Density, formation energy and lattice parameter a in a set of crystals of the Cu3Au type

In the following table I have gathered the density, formation energy and lattice parameter a of 15 crystals of the Cu3Au type, which were obtained from PBEsol calculations carried out in Quantum ESPRESSO. The mean atomic mass is included for comparison, and it is obtained from the chemical formula rather than from the calculations.

```
crystal  density (g/cm³)  formation energy (eV/atom)  mean atomic mass (u)  a (Å)
K3Ag                 2.1                        0.18                  56.3   5.62
Sr3Ca                2.6                        0.01                  75.7   5.81
LiSc3                2.6                        0.23                  35.5   4.47
Ca3Ag                3.1                       -0.02                  57.0   4.96
LaSc3                4.3                        0.09                  68.4   4.72
LiLa3                5.6                        0.15                 105.9   5.01
Al3Ir                8.0                       -0.47                  68.3   3.84
Cu3Ag                9.8                        0.08                  74.6   3.70
Cu3Pd               10.1                       -0.10                  74.3   3.65
FePd3               11.1                       -0.10                  93.8   3.83
LaTl3               11.4                       -0.40                 188.0   4.79
AuRh3               14.6                        0.19                 126.4   3.86
ScIr3               17.5                       -0.59                 155.4   3.90
VPt3                18.3                       -0.45                 159.0   3.86
Pt3Ir               21.9                        0.08                 194.4   3.89
```

In most cases, the crystals with a higher mean atomic mass are also the ones whose density is higher, so the two properties tend to rise together. One exception can be seen when comparing Sr3Ca with Al3Ir. Although Sr3Ca has the higher mean atomic mass (75.7 u against 68.3 u), its density of 2.6 g/cm³ is lower than that of Al3Ir, which is 8.0 g/cm³.

Since the atoms of Sr3Ca take up more room than those of Al3Ir (48.91 Å³ against 14.19 Å³), it ends up less dense despite its heavier atoms. Density being mean atomic mass over volume per atom, this difference in volume accounts for the result. Another case that goes against the trend involves LiLa3 and Cu3Pd, where the mean atomic mass of LiLa3 (105.9 u) is higher than that of Cu3Pd (74.3 u), while the density of LiLa3, at 5.6 g/cm³, is lower than that of Cu3Pd, at 10.1 g/cm³. Density is the mean atomic mass divided by the volume per atom, so heavier atoms can be offset by a larger volume. This is what happens for LiLa3: its volume per atom is 31.37 Å³, compared with 12.19 Å³ for Cu3Pd, which makes it the less dense of the two even though its atoms are heavier. The density ranges from 2.1 g/cm³ for K3Ag, which has the lowest density, up to 21.9 g/cm³ for Pt3Ir, which has the highest density.